# Maximum gap near the Fermi level and distance to the site's neighbours for a set of point defects in crystals that contain sulfur

The maximum gap near the Fermi level and distance to the site's neighbours in the following table were computed in VASP with LDA, for 9 point defects in crystals that contain sulfur.

| crystal | crystal structure | defect | max. gap near the Fermi level (eV) | mean distance to neighbours (Å) |
|---|---|---|---|---|
| GeS2 | – | 25% Ga, sheet | 1.4 | 2.25 |
| Mg2TeS | P3m1 | 11.1% Br | 1.6 | 2.86 |
| Zn2SeS | P3m1 | 25% P | 0.6 | 2.34 |
| HfSeS | – | I-doped, sheet, cell of 27 atoms | 0.6 | 2.95 |
| MoS2 | – | 4.17% I, sheet | 1.6 | 2.78 |
| MgS | P6_3mc | Hg-doped, cell of 32 atoms | 2.5 | 2.52 |
| S | P3_121 | Br-doped, +1.5% biaxial strain in the (0001) plane, cell of 24 atoms | 0.9 | 2.64 |
| ZrHfSeS3 | – | 16.7% P, sheet | 0.3 | 2.54 |
| SnSeS | – | 8.33% F, sheet | 0.7 | 2.39 |

Knowing the maximum gap near the Fermi level of one of these crystals doesn't tell you much about its distance to the site's neighbours. The distance to the site's neighbours ranges from 2.25 Å for GeS2 with 25% Ga to 2.95 Å for I-doped HfSeS.